**Band gaps of crystals that contain oxygen: calculated values**

For 9 crystals that contain oxygen, the band gaps were computed at the LDA level with SIESTA. The values are given in the table. The crystal structures had been relaxed with PBEsol before these calculations. The mean atomic mass in the table was obtained directly from the formula and not from the calculations.

| crystal | structure | band gap (eV) | mean atomic mass (u) |
|---|---|---|---|
| TaFePb2O6 | Pmma | 0.000 | 74.72 |
| CoAuO2 | R-3m | 0.000 | 71.98 |
| ZrTiO4 | P2_1/m | 3.009 | 33.85 |
| ZrHfO4 | Pc | 3.792 | 55.62 |
| In2O3 | C2/m | 0.742 | 55.53 |
| Al2O3 | R3m | 4.179 | 20.39 |
| Ba4HfSnPb2O12 | P4/mmm | 0.348 | 72.65 |
| SrTiAl2O6 | R32 | 1.916 | 28.54 |
| KTaO3 | C2/m | 3.485 | 53.61 |

The data showed a general tendency for the band gap to be smaller where the mean atomic mass was higher. Against this tendency, the mean atomic mass of ZrHfO4 (55.62 u) exceeded that of SrTiAl2O6 (28.54 u), while the band gap of ZrHfO4, at 3.792 eV, was larger than that of SrTiAl2O6, at 1.916 eV. The crystals ZrHfO4 and In2O3 had nearly the same mean atomic mass (55.62 u and 55.53 u) but clearly different values of band gap (3.792 eV and 0.742 eV).